Below are the band gaps of 11 crystals of space group P2_1/c. The values are results of PBEsol calculations carried out with CP2K 2026.2. Structural relaxation had been carried out beforehand with r2SCAN. The mean atomic mass given in the table is obtained from the formula, not from the calculations.

| crystal | band gap (eV) | mean atomic mass (u) |
|---|---|---|
| TaSeN | 0.00 | 91.31 |
| TaIrO4 | 0.25 | 72.86 |
| SrBiO3 | 0.55 | 68.92 |
| AgP2 | 0.54 | 56.61 |
| Ca2ZrSnS6 | 0.69 | 48.25 |
| NbSbO4 | 2.21 | 46.44 |
| VTeO4 | 0.31 | 40.42 |
| LuScAl2O6 | 2.94 | 36.99 |
| GeSe2O6 | 3.99 | 36.29 |
| MgSc2GeO6 | 4.40 | 28.28 |
| TiO2 | 2.27 | 26.62 |

With 4.40 eV, MgSc2GeO6 has the largest band gap in the table, while TaSeN has the smallest, 0.00 eV. There is a tendency for the mean atomic mass to be lower in crystals whose band gap is larger. One exception is SrBiO3. Its band gap is larger than that of VTeO4 (0.55 eV against 0.31 eV), but its mean atomic mass, 68.92 u, is higher than that of VTeO4, 40.42 u. The 8 crystals that contain oxygen have a mean band gap of 2.12 eV. For the others, the mean is 0.41 eV.